We calculate the density, mean nearest-neighbour distance and Poisson's ratio of 10 elemental crystals with r2SCAN, using VASP 6.6.1, and collect the results in the table below.

```
crystal	density (g/cm³)	mean nearest-neighbour distance (Å)	Poisson's ratio
Te (R-3)	5.751	2.8421	0.1670
Ge (diamond)	5.265	2.4595	0.1991
Th (fcc)	12.037	3.5640	0.2045
Sn (diamond)	5.573	2.8428	0.2563
As (Pm-3m)	6.277	2.7063	0.2817
Ac (fcc)	8.158	4.0280	0.3030
Zr (hcp)	6.445	3.1884	0.3108
Cu (R-3m)	9.192	2.5269	0.3413
Si (Pm-3m)	2.907	2.5221	0.3697
In (fcc)	7.221	3.3424	0.4598
```

- Among the crystals, Ac reaches the largest mean nearest-neighbour distance with 4.0280 Å, while Ge shows the smallest mean nearest-neighbour distance with 2.4595 Å.
- In most cases a higher density comes with a larger mean nearest-neighbour distance.
- Cu departs from this tendency. Its density is higher than that of Sn (9.192 g/cm³ against 5.573 g/cm³), but its mean nearest-neighbour distance is smaller (2.5269 Å against 2.8428 Å).